# Table: density, mean nearest-neighbour distance and formation energy of crystals that contain indium

For 6 crystals that contain indium, the density, mean nearest-neighbour distance and formation energy were calculated with r2SCAN using GPAW. The results are tabulated below. The column for mean atomic mass came from the chemical formula alone, not from any calculation.

```
crystal	structure	density (g/cm³)	mean nearest-neighbour distance (Å)	mean atomic mass (u)	formation energy (eV/atom)
In2SbP	P4/mmm	6.46	2.900	96	0.0170
GaIn4Sb5	Imm2	5.63	2.759	114	-0.2432
Ga2In4Sb3As3	C2	5.60	2.584	99	-0.3085
In3SbAs2	P3m1	5.59	2.669	103	-0.3250
GaInAs2	Aem2	5.45	2.503	84	-0.4156
In2GeS4	I-4m2	4.75	2.551	62	-0.4904
```

The mean nearest-neighbour distance was largest for In2SbP (2.900 Å) and smallest for GaInAs2 (2.503 Å). Crystals with a larger mean nearest-neighbour distance mostly had a higher formation energy as well. Against this tendency, the formation energy of In3SbAs2 (-0.3250 eV/atom) was lower than that of Ga2In4Sb3As3 (-0.3085 eV/atom), even though In3SbAs2 had the larger mean nearest-neighbour distance (2.669 Å against 2.584 Å).